Calculated values of density of states near the Fermi level and work function are given for 10 films that contain silicon. The calculations used optB88-vdW in SIESTA 5.4.2. Before the calculations, the structures were relaxed using PBEsol.

| crystal | crystal structure | film | DOS within 0.2 eV of the Fermi level (states/eV per atom) | work function (eV) |
|---|---|---|---|---|
| LaYSi(100) | I4/mmm | 4.4 Å | 1.351 | 1.8 |
| LaFeSi(100) | – | 8 Å, La at the surface | 1.180 | 3.0 |
| Ti2SiGe(010) | P-6m2 | 5.2 Å | 0.892 | 3.7 |
| HfTiSi4(110) | F222 | 8.4 Å | 0.585 | 4.0 |
| Ti2Ni2SiGe(100) | Pmn2_1 | 7.3 Å | 1.024 | 4.3 |
| ZrFe2Si2(100) | I4/mmm | 7.6 Å | 0.863 | 4.5 |
| ZrCuSiAs(100) | P4/nmm | 9.1 Å | 0.403 | 4.5 |
| CoPtSiGe(010) | Pmc2_1 | 12.1 Å | 0.363 | 4.6 |
| CrCo2Si(110) | Heusler | 5.9 Å | 1.155 | 4.7 |
| Si2Ge2SnC(100) | Imm2 | 7.2 Å | 0.265 | 4.8 |

The density of states near the Fermi level and the work function broadly run in opposite directions: crystals with a higher density of states near the Fermi level generally have a smaller work function. CrCo2Si(110) and HfTiSi4(110) run against this: CrCo2Si(110) has the higher density of states near the Fermi level (1.155 states/eV per atom against 0.585 states/eV per atom), yet its work function is larger, 4.7 eV against 4.0 eV. Of all the entries, LaYSi(100) has the highest density of states near the Fermi level, at 1.351 states/eV per atom. The lowest density of states near the Fermi level, 0.265 states/eV per atom, is found for Si2Ge2SnC(100).